# Computed band gaps for crystals of space group Cm that contain arsenic

Using optB88-vdW in CP2K, we calculated the band gaps of 8 crystals of space group Cm that contain arsenic, and the results are collected in the table below. The structures used here come from an earlier relaxation with PBEsol, a different method from the one used for the values. The mean atomic mass in the table is not a calculated result, but follows directly from each formula. Not all of these crystals have necessarily been made, and calculations like these cannot show whether they can be. Some exist only in theory.

| crystal | band gap (eV) | mean atomic mass (u) |
|---|---|---|
| HfMoAs4 | 0.00 | 96 |
| In4SbAs3 | 0.00 | 101 |
| B6AsP2N3 | 0.00 | 20 |
| B2AsN | 0.00 | 28 |
| B6As2PN3 | 0.16 | 24 |
| Al5In3Sb4As2P2 | 0.50 | 74 |
| Al7GaSb4As4 | 0.53 | 65 |
| AsP2N5 | 2.57 | 26 |

Knowing the mean atomic mass of a crystal in this table tells one little about its band gap.